The rows hold 16 crystals that contain tungsten. Their density and volume per atom are calculated values, obtained with PBE in VASP. The mean atomic mass is not a calculated result. It follows from the formula. Slightly large volumes and slightly low densities are usual for PBE.

```
crystal           density (g/cm³)  mean atomic mass (u)  volume per atom (Å³)
TaW2 (P6/mmm)                17.6                182.88                  17.2
W4Si (Im-3m)                 14.0                152.69                  18.1
WSe3 (Pmmn)                   7.0                105.19                  25.0
Ir3W (P6_3/mmc)              21.4                190.12                  14.7
WTe (P4/mmm)                 13.9                155.72                  18.6
Al6W (Fmm2)                   4.6                 49.39                  17.9
IrWGe4 (P-6m2)               10.1                111.10                  18.2
Li2WN2 (I4/mmm)               9.1                 45.15                   8.2
W2O3F3 (Pmm2)                 6.4                 59.08                  15.3
WBi2 (fluorite)              12.2                200.60                  27.3
Ta2W (C2/m)                  17.3                181.91                  17.4
W4HS8 (P1)                    6.3                 76.37                  20.2
WS2 (rutile)                  7.4                 82.65                  18.6
Ti2W3 (R-3m)                 13.3                129.45                  16.1
ZrWN2 (R-3m)                 11.3                 75.77                  11.1
WBi2 (CdI2 type)             11.8                200.60                  28.1
```

Density and mean atomic mass go together, as a rule. A higher density mostly comes with a higher mean atomic mass. W4Si breaks the tendency. With 14.0 g/cm³, its density is higher than the 11.8 g/cm³ of WBi2 (CdI2 type). Its mean atomic mass of 152.69 u is lower than the 200.60 u of WBi2 (CdI2 type). Why is WBi2 (CdI2 type) the less dense one? Its atoms occupy more volume, 28.1 Å³ against 18.1 Å³ for W4Si. That outweighs their greater mass, since density is mass over volume. Ir3W has the highest density in the table, 21.4 g/cm³. Al6W has the lowest density, 4.6 g/cm³.